Calculated distance to the site's neighbours, change in volume per atom and substitution energy of point defects in crystals that contain niobium

Listed here are 7 point defects in crystals that contain niobium together with their distance to the site's neighbours, change in volume per atom and substitution energy, each obtained from a PET-MAD-S 1.6+D3(BJ) calculation in UPET.

```
crystal	crystal structure	defect	mean distance to neighbours (Å)	change in volume (%)	substitution energy (eV)
YNbO4	P2/c	Ca-doped, cell of 24 atoms	2.418	0.956	4.153
TaNbP4	Cm	Sn-doped, cell of 36 atoms	2.898	1.726	3.784
Li2NbBiO6	R-3	W-doped, cell of 40 atoms	1.917	-0.243	0.905
LiNbO2	P6_3/mmc	V-doped, cell of 32 atoms	2.076	-1.792	0.361
NbS3	P-1	Ta-doped, cell of 32 atoms	2.545	-0.133	0.131
NbP	I4_1md	Hf-doped, cell of 36 atoms	2.568	0.588	-0.548
TaNb3Sb4	Cm	Ti-doped, cell of 32 atoms	2.776	-0.004	-0.676
```

The change in volume per atom and the distance to the site's neighbours tend to rise together: a larger change in volume per atom usually comes with a larger distance to the site's neighbours. Not every pair follows the pattern. For Ca-doped YNbO4 and Ti-doped TaNb3Sb4, the changes in volume per atom are 0.956 % and -0.004 %, so Ca-doped YNbO4 has the larger change in volume per atom, yet the distances to the site's neighbours are 2.418 Å and 2.776 Å, and the distance to the site's neighbours of Ca-doped YNbO4 is the smaller one.

These are neutral defects, and the energies assume that atoms are exchanged with the pure elements.